# Films that contain zinc: electron affinity, ionisation energy and minimum direct gap

We used CP2K 2026.2 with PBE to calculate the electron affinity, ionisation energy and minimum direct gap of 9 films that contain zinc. The table shows what came out. For the crystal structures we relied on a previous relaxation done with PBEsol.

\begin{tabular}{lrrrrr}
\hline
crystal & crystal structure & film & electron affinity (eV) & ionisation energy (eV) & minimum direct gap (eV) \\
\hline
TiZnO3(11-20) & R-3 & 10.1 Å & 4.43 & 7.02 & 2.72 \\
MgZnSe2(11-20) & P3m1 & 6.1 Å & 3.48 & 5.99 & 2.51 \\
ZnSe(11-20) & wurtzite & 7.9 Å & 3.62 & 5.83 & 2.21 \\
Zn4CdSeS4(11-20) & R3m & 7.8 Å & 3.79 & 5.95 & 2.16 \\
MgZn2Te2Se(010) & Imm2 & 4.3 Å & 3.59 & 5.42 & 1.83 \\
ZnCdHgS3(11-20) & P3m1 & 8.0 Å & 4.38 & 5.90 & 1.52 \\
Mg5Zn2O7(110) & – & 10 Å, Zn at the surface & 4.59 & 5.82 & 1.32 \\
ZnGeN2(11-20) & R3m & 4.8 Å & 5.05 & 5.63 & 0.85 \\
ZnCdO2(11-20) & R3m & 8.4 Å & 4.86 & 5.66 & 0.80 \\
\hline
\end{tabular}

Looking at the minimum direct gap, the two ends are TiZnO3(11-20) (2.72 eV) and ZnCdO2(11-20) (0.80 eV). In general, the minimum direct gap and the ionisation energy go up together, although not in every case. This does not hold for MgZn2Te2Se(010) and Mg5Zn2O7(110), though: the minimum direct gap of MgZn2Te2Se(010) is larger (1.83 eV compared with 1.32 eV), yet its ionisation energy is lower than that of Mg5Zn2O7(110) (5.42 eV compared with 5.82 eV). We split the table into the 4 crystals that contain selenium and the others. The mean minimum direct gap is 2.18 eV for the first group and 1.44 eV for the second.